Table of maximum gap near the Fermi level and maximum atomic spin moment for point defects in crystals that contain gallium

For 9 point defects in crystals that contain gallium, the table gives the maximum gap near the Fermi level and maximum atomic spin moment as calculated with PBE0 in VASP 6.6.1. The crystal structures had been relaxed beforehand with PBE.

```
crystal        crystal structure                                             defect  max. gap near the Fermi level (eV)  max. spin moment of an atom (μB)
Al4GaP5                      R3m          P vacancy (site 2 of 5), cell of 29 atoms                               1.052                               0.2
Ga2AsP                      P3m1                         Sn-doped, cell of 36 atoms                               0.953                               0.1
GaAlN2                      R-3m                                            12.5% C                               1.877                               0.3
AlGa5As6                      Cm  Al-on-As antisite (site 2 of 4), cell of 36 atoms                               0.911                               0.1
AlGaInP3                      Cm                       Ga vacancy, cell of 35 atoms                               1.449                               0.3
GaInN2                      P3m1         In vacancy (site 2 of 3), cell of 35 atoms                               1.119                               0.6
AlGa2In3As3P3               P31m                 In-on-P antisite, cell of 36 atoms                               0.872                               0.2
GaP                     wurtzite                         Mg-doped, cell of 36 atoms                               1.734                               0.0
AlGaAg2Te4                   I-4                         Co-doped, cell of 32 atoms                               0.874                               2.3
```

With 1.877 eV, GaAlN2 with 12.5% C has the largest maximum gap near the Fermi level of all, while the maximum gap near the Fermi level of the In-on-P antisite in AlGa2In3As3P3, 0.872 eV, is the smallest in the table. Between maximum atomic spin moment and maximum gap near the Fermi level, the values in the table reveal no clear connection.